## Films that contain indium: surface energy, ionisation energy and electron affinity

This memo covers 13 films that contain indium. For each, surface energy, ionisation energy and electron affinity were calculated with LDA, using CP2K.

| crystal | crystal structure | film | surface energy (J/m²) | ionisation energy (eV) | electron affinity (eV) |
|---|---|---|---|---|---|
| Sc2InN3(001) | Immm | 9.6 Å | 3.0 | 4.12 | 3.46 |
| InBi(110) | zinc blende | 11.8 Å | 0.4 | 4.34 | 4.26 |
| GaInSbN(11-20) | R3m | 7.8 Å | 0.4 | 4.65 | 4.52 |
| GaInSb2(11-20) | P3m1 | 8.9 Å | 0.5 | 4.90 | 3.98 |
| InAs(110) | zinc blende | 6.5 Å | 0.7 | 4.98 | 4.68 |
| AlInCu2O4(010) | C2/m | 6.0 Å | 1.1 | 5.01 | 4.55 |
| In3As2P(100) | C2 | 6.3 Å | 0.7 | 5.09 | 4.79 |
| In2IBr(010) | Amm2 | 9.3 Å | 0.2 | 5.18 | 3.87 |
| GaInP2(11-20) | R3m | 7.9 Å | 0.8 | 5.22 | 4.29 |
| AlInAs2(11-20) | P3m1 | 6.2 Å | 0.7 | 5.39 | 4.52 |
| InAgSe2(11-20) | P3m1 | 6.4 Å | 0.3 | 5.45 | 4.76 |
| Al2In2BAs5(010) | Cm | 4.0 Å | 0.6 | 5.51 | 3.91 |
| In2AsP(11-20) | P3m1 | 4.2 Å | 0.6 | 5.56 | 3.78 |

Sc2InN3(001) has the highest surface energy in the table, at 3.0 J/m². In2IBr(010) has the lowest, at 0.2 J/m². There is no clear trend between the surface energy and the ionisation energy here.